These are calculated values, not measured ones: density and mean nearest-neighbour distance for 6 crystals that contain gallium, computed with SevenNet-l3i5 using SevenNet. The mean atomic mass is not a calculated result. It follows directly from the chemical formula.

| crystal | structure | density (g/cm³) | mean nearest-neighbour distance (Å) | mean atomic mass (u) |
|---|---|---|---|---|
| Al3Ga2As5 | Imm2 | 4.161 | 2.483 | 59.5 |
| Ga4P3N | Cm | 4.339 | 2.200 | 48.2 |
| Y2AlGaN4 | Pm | 4.614 | 2.017 | 41.3 |
| GaInFeO4 | R3m | 5.840 | 2.023 | 43.5 |
| AlGaIn2N4 | P3m1 | 5.840 | 1.996 | 47.8 |
| AlGaBi2 | R3m | 6.343 | 2.794 | 128.7 |

The mean nearest-neighbour distance ranges from 1.996 Å for AlGaIn2N4 up to 2.794 Å for AlGaBi2. There is a tendency for the mean atomic mass to be higher where the mean nearest-neighbour distance is larger. Y2AlGaN4 has a larger mean nearest-neighbour distance than AlGaIn2N4 (2.017 Å vs. 1.996 Å), yet the mean atomic mass of Y2AlGaN4 is lower: 41.3 u vs. 47.8 u.